Each of the 9 single layers in this table has its band gap, maximum atomic spin moment and mean nearest-neighbour distance from an RPBE calculation run in SIESTA.

| crystal | band gap (eV) | max. spin moment of an atom (μB) | mean nearest-neighbour distance (Å) |
|---|---|---|---|
| CrI3 | 1.1 | 3.373 | 2.7895 |
| CrBr3 | 1.4 | 3.177 | 2.5544 |
| CrCl3 | 1.7 | 3.042 | 2.3872 |
| CoCl2 | 0.4 | 2.551 | 2.4780 |
| HfVO4 | 0.0 | 1.025 | 1.9955 |
| HfTiV2O8 | 0.0 | 1.010 | 1.9830 |
| TiVO4 | 0.0 | 0.971 | 1.9675 |
| TiTaS4 | 0.0 | 0.325 | 2.4817 |
| CrReO6 | 0.0 | 0.255 | 1.7716 |

Across the table, mean nearest-neighbour distances run from 1.7716 Å for CrReO6 to 2.7895 Å for CrI3. A larger maximum atomic spin moment generally goes with a larger mean nearest-neighbour distance here, although individual crystals may not follow it. One pair that goes against it is HfVO4 and TiTaS4. Although HfVO4 has the larger maximum atomic spin moment, 1.025 μB compared with 0.325 μB, its mean nearest-neighbour distance of 1.9955 Å is smaller than the 2.4817 Å of TiTaS4.